For 10 crystals that contain lutetium I calculated the band gaps with HSE06, running the calculations in VASP 6.6.1. The table lists the results. I took the crystal structures as relaxed with PBE and did not relax them again. Unlike the other columns, the mean atomic mass needs no calculation beyond the formula.

```
crystal	structure	band gap (eV)	mean atomic mass (u)
LuScO3	P3m1	5.3	53.6
LaLu2YO6	R32	5.5	67.4
La2LuTaO7	Cmmm	4.4	67.8
LuTa2AlSe8	Cm	1.1	99.6
RbLuSe2	R-3m	2.9	104.6
LuScAl2O6	P-3m1	5.7	37.0
LaLuAl2O6	P-3m1	4.9	46.4
Lu2Si2O7	C2/m	6.4	47.1
Lu3GaO6	R3	5.6	69.1
LuScTa2Se8	Cm	1.2	101.1
```

- I find the largest band gap for Lu2Si2O7 (6.4 eV) and the smallest band gap for LuTa2AlSe8 (1.1 eV).
- Most crystals with a higher mean atomic mass come out with a smaller band gap.
- Lu3GaO6 has a higher mean atomic mass than LaLuAl2O6 (69.1 u against 46.4 u), yet its band gap is larger (5.6 eV against 4.9 eV).
- The 3 crystals that contain selenium have a mean band gap of 1.7 eV, the others one of 5.4 eV.